## Crystals of space group Pm-3m: volume per atom, bulk modulus and density

The following table collects volume per atom, bulk modulus and density for 9 crystals of space group Pm-3m. These are calculated values, obtained with r2SCAN using VASP 6.6.1.

```
crystal   volume per atom (Å³)  bulk modulus (GPa)  density (g/cm³)
TiV3N4                     8.9               325.1            6.007
NbV3C4                     9.6               311.9            6.343
Hf3CrN4                   11.1               269.8           12.007
NiPt3Si8                  15.3               159.8            7.876
S                         16.9                91.7            3.144
Al4TeS3                   19.4                70.8            3.546
LaY3Se4                   25.1                81.5            5.968
Hg3PbTe4                  30.0                47.6            9.123
Te                        32.5                54.5            6.529
```

In this table the density and the bulk modulus show no clear relation to each other. The density is almost the same for TiV3N4 and LaY3Se4, at 6.007 g/cm³ and 5.968 g/cm³. Their bulk moduli, 325.1 GPa and 81.5 GPa, differ clearly.